## Table of distance to the site's neighbours, change in volume per atom and density of states near the Fermi level for point defects in crystals that contain selenium

We calculated the distance to the site's neighbours, change in volume per atom and density of states near the Fermi level of 8 point defects in crystals that contain selenium with PBE+D3(BJ), using VASP, and list them in the following table.

```
crystal     crystal structure                                                                defect  mean distance to neighbours (Å)  change in volume (%)  DOS within 0.4 eV of the Fermi level (states/eV per atom)
Sn2TeSeS2                P3m1    Bi-doped, +1% biaxial strain in the (0001) plane, cell of 24 atoms                             2.85                   0.2                                                        0.4
TiPt2Se4S2               P3m1                                                              6.25% As                             2.50                  −0.8                                                        0.4
Pt2TeSeS2                  Pm                                             I-doped, cell of 24 atoms                             2.73                   1.4                                                        0.3
Pt3Se4S2                P-3m1                                             I-doped, cell of 36 atoms                             2.69                   2.2                                                        0.3
TaWSe2S2                 P3m1                                            Nb-doped, cell of 24 atoms                             2.52                  −0.1                                                        0.4
TaSe2               CdI2 type                    5.56% P, −2.25% biaxial strain in the (0001) plane                             2.46                  −0.9                                                        0.4
PtSe2               CdI2 type  Sn-doped, +2.4% biaxial strain in the (0001) plane, cell of 27 atoms                             2.70                   2.6                                                        0.3
TaNbTe2Se2              P-6m2                                            Al-doped, cell of 24 atoms                             2.63                   0.7                                                        0.7
```

Crystals with a larger distance to the site's neighbours tend to have a larger change in volume per atom as well. Compared with I-doped Pt3Se4S2, Bi-doped Sn2TeSeS2 has a larger distance to the site's neighbours (2.85 Å versus 2.69 Å) and yet a smaller change in volume per atom (0.2 % versus 2.2 %). The largest distance to the site's neighbours in the table belongs to Bi-doped Sn2TeSeS2 (2.85 Å), the smallest distance to the site's neighbours to TaSe2 with 5.56% P (2.46 Å). The 3 crystals that contain tellurium have a mean distance to the site's neighbours of 2.74 Å, the others one of 2.57 Å.